Gap between filled and empty levels, maximum atomic spin moment and substitution energy of point defects in crystals that contain nitrogen

For 7 point defects in crystals that contain nitrogen, the table gives the gap between filled and empty levels, maximum atomic spin moment and substitution energy. These values come from calculations with PBEsol, carried out in Quantum ESPRESSO.

```json
[
  {"crystal": "AlN", "crystal structure": "wurtzite", "defect": "Cd-doped, cell of 36 atoms", "gap between filled and empty levels (eV)": 0.00, "max. spin moment of an atom (μB)": 0.127, "substitution energy (eV)": 6.011},
  {"crystal": "GaNO4", "crystal structure": "I-4", "defect": "Sn-doped, cell of 24 atoms", "gap between filled and empty levels (eV)": 0.14, "max. spin moment of an atom (μB)": 0.144, "substitution energy (eV)": 2.163},
  {"crystal": "ScAlN2", "crystal structure": "Cm", "defect": "Cd-doped, +1.5% biaxial strain in the (10-10) plane, cell of 36 atoms", "gap between filled and empty levels (eV)": 0.00, "max. spin moment of an atom (μB)": 0.167, "substitution energy (eV)": 4.459},
  {"crystal": "InAlN2", "crystal structure": "Cm", "defect": "Si-doped, +1% biaxial strain in the (10-10) plane, cell of 32 atoms", "gap between filled and empty levels (eV)": 0.00, "max. spin moment of an atom (μB)": 0.190, "substitution energy (eV)": 4.362},
  {"crystal": "BN", "crystal structure": "–", "defect": "C-doped, sheet, cell of 32 atoms", "gap between filled and empty levels (eV)": 0.61, "max. spin moment of an atom (μB)": 0.213, "substitution energy (eV)": 4.592},
  {"crystal": "Si2N2O", "crystal structure": "Cmc2_1", "defect": "C-doped, cell of 30 atoms", "gap between filled and empty levels (eV)": 1.18, "max. spin moment of an atom (μB)": 0.387, "substitution energy (eV)": 3.965},
  {"crystal": "Hf3Ge3N8", "crystal structure": "R3", "defect": "C-doped, cell of 28 atoms", "gap between filled and empty levels (eV)": 0.68, "max. spin moment of an atom (μB)": 0.479, "substitution energy (eV)": 2.245}
]
```

Averaged over the 3 crystals that contain aluminium, the gap between filled and empty levels comes to 0.00 eV. For the remaining crystals the mean is 0.65 eV. On the whole, crystals with a larger gap between filled and empty levels also have a larger maximum atomic spin moment, though the pattern is not without exceptions. Sn-doped GaNO4 does not fit this tendency: its gap between filled and empty levels is larger than that of Si-doped InAlN2 (0.14 eV against 0.00 eV), yet its maximum atomic spin moment is smaller (0.144 μB against 0.190 μB).

The defects carry no charge, and the energies assume that atoms are exchanged with the pure elements.